Distance to the site's neighbours, density of states near the Fermi level and change in volume per atom of point defects in crystals that contain gold

The following values of distance to the site's neighbours, density of states near the Fermi level and change in volume per atom were obtained by calculation for 13 point defects in crystals that contain gold. All calculations used r2SCAN as implemented in the unnamed plane-wave code.

```
crystal     crystal structure                      defect  mean distance to neighbours (Å)  DOS within 0.4 eV of the Fermi level (states/eV per atom)  change in volume (%)
Ti3Au                   Pm-3n                      25% Ni                             2.78                                                       1.07                 −2.30
AuPt                  WC type  Li-doped, cell of 36 atoms                             2.80                                                       0.50                 −0.86
AgAu2Pt3                   C2                    5.56% Li                             2.82                                                       0.68                 −0.44
Ni4CuAuSn2               R-3m                      25% Co                             2.80                                                       0.70                 −0.43
Ta3Au                   Pm-3n   W-doped, cell of 32 atoms                             3.01                                                       1.05                 −0.40
CuAu                   P4/mmm                      25% Ag                             2.74                                                       0.29                 −0.26
AuSn4                    C2/c  Sb-doped, cell of 30 atoms                             3.01                                                       0.38                  0.20
AuSn                NiAs type                    12.5% Ga                             2.86                                                       0.37                  0.42
Li2AuP               P6_3/mmc                    12.5% Mg                             2.56                                                       0.10                  0.47
Au2PdSn3                P-3m1                    16.7% Zn                             2.79                                                       0.36                  0.77
Zn5Au                   P-62m                    3.33% Al                             2.76                                                       0.22                  1.08
RbIn2Au4               I4/mcm  Cs-doped, cell of 28 atoms                             3.54                                                       0.33                  1.25
Au                        fcc                    6.25% Ca                             2.96                                                       0.29                  2.48
```

The largest change in volume per atom in the table is that of Au with 6.25% Ca, at 2.48 %, and the smallest is that of Ti3Au with 25% Ni, at −2.30 %. The data indicate that a smaller change in volume per atom is usually found alongside a higher density of states near the Fermi level.

An exception is found in W-doped Ta3Au and Li-doped AuPt: the density of states near the Fermi level of W-doped Ta3Au is higher (1.05 states/eV per atom against 0.50 states/eV per atom), but its change in volume per atom of −0.40 % is larger than the −0.86 % of Li-doped AuPt. A further exception concerns Cs-doped RbIn2Au4 and Li2AuP with 12.5% Mg. Cs-doped RbIn2Au4 has the higher density of states near the Fermi level of the two (0.33 states/eV per atom against 0.10 states/eV per atom), yet its change in volume per atom is larger than that of Li2AuP with 12.5% Mg (1.25 % against 0.47 %).